The following table reports calculated density, volume per atom, maximum zone-centre phonon frequency without LO shift and lattice parameter c for 10 crystals of the NiAs type. The calculations were made with vdW-DF-C09, and SIESTA was used throughout.

| crystal | density (g/cm³) | volume per atom (Å³) | max. phonon at Γ, no LO shift (cm⁻¹) | c (Å) |
|---|---|---|---|---|
| NiTe | 8.611 | 18.0 | 208 | 5.21 |
| CoSe | 7.832 | 14.6 | 232 | 5.22 |
| MnTe | 7.018 | 21.6 | 187 | 5.69 |
| TiSn | 6.319 | 21.9 | 267 | 6.75 |
| TiSe | 6.161 | 17.1 | 270 | 6.79 |
| TiGe | 5.661 | 17.7 | 326 | 6.43 |
| TiS | 4.572 | 14.5 | 359 | 6.45 |
| SiGe | 4.564 | 18.3 | 244 | 6.01 |
| CaTe | 4.431 | 31.4 | 263 | 7.55 |
| TiSi | 4.264 | 14.8 | 441 | 8.32 |

The density generally decreases as the lattice parameter c increases. Where the lattice parameter c is larger, the density is for the most part lower. An exception is found in TiSn and SiGe. The lattice parameter c of TiSn is larger (6.75 Å against 6.01 Å), but its density, at 6.319 g/cm³, is higher than that of SiGe, at 4.564 g/cm³.